We ran PBE calculations in CP2K for 11 crystals that contain aluminium, and the table shows the resulting mean nearest-neighbour distance, minimum direct gap and density. Not all of these crystals are necessarily makeable, and calculations like these cannot settle that. Some exist only on paper.

```
crystal    structure  mean nearest-neighbour distance (Å)  minimum direct gap (eV)  density (g/cm³)
Y2ScAlO6          R3                                 2.04                    4.434            4.623
HfAl2PbO6       Imm2                                 1.98                    3.336            8.155
ScAl2BN4       P-42m                                 1.78                    2.696            3.356
YScAl2N4       P-42m                                 2.01                    1.756            3.773
NbAlO4         I-4m2                                 1.94                    1.753            4.311
AlGaS3            Cm                                 2.32                    1.236            3.279
ScAlSb2          R3m                                 2.75                    1.230            3.934
YSc3AlN5          Cm                                 2.18                    1.224            4.563
Al2TeC           R3m                                 2.15                    0.751            4.091
YSc2AlN4        P2/m                                 2.23                    0.300            4.631
AlGa2Sb3       I-4m2                                 2.70                    0.152            4.862
```

Of all entries, AlGaS3 has the lowest density and HfAl2PbO6 the highest, at 3.279 g/cm³ and 8.155 g/cm³ respectively. If you compare minimum direct gap with density row by row, no consistent trend shows up. If you split the table, the 3 crystals that contain oxygen come to a mean density of 5.696 g/cm³, compared with 4.061 g/cm³ for the rest.